### Calculated electron affinity and band gap in films with (001) faces

Calculated electron affinity and band gap are given here for 12 films with (001) faces. The method is HSE06@PBE, and the program is GPAW. Before these calculations, all structures were relaxed with r2SCAN.

```
crystal       crystal structure                     film  electron affinity (eV)  band gap (eV)
PtSnSe(001)               P2_13                    9.5 Å                     4.6          0.943
YN(001)               rock salt                    7.3 Å                     2.4          1.488
SnS2(001)                 Fd-3m                    7.8 Å                     4.7          1.934
AgCl(001)                     –  11 Å, Ag at the surface                     4.1          2.580
CsI3(001)                  Pnma                   15.1 Å                     3.8          2.765
Si(001)                 diamond          4.1 Å, H-capped                     3.1          3.078
Al4GeO8(001)               C2/m                   22.8 Å                     3.9          3.992
SiO2(001)                  C2/c                   13.7 Å                     4.1          4.031
ZnWO4(001)                 P2/c                   12.3 Å                     4.4          4.582
HfO2(001)                  Pbca                   10.1 Å                     3.3          5.076
NaBiF6(001)               Fm-3m                   13.0 Å                     6.5          5.256
CsReO4(001)            I4_1/amd                   14.7 Å                     2.6          5.860
```

Sorting the table by the band gap does not bring the electron affinities into any clear order. The band gap ranges from 0.943 eV for PtSnSe(001) to 5.860 eV for CsReO4(001). In the table, 5 crystals contain oxygen. Their mean band gap is 4.708 eV, against 2.578 eV for the rest.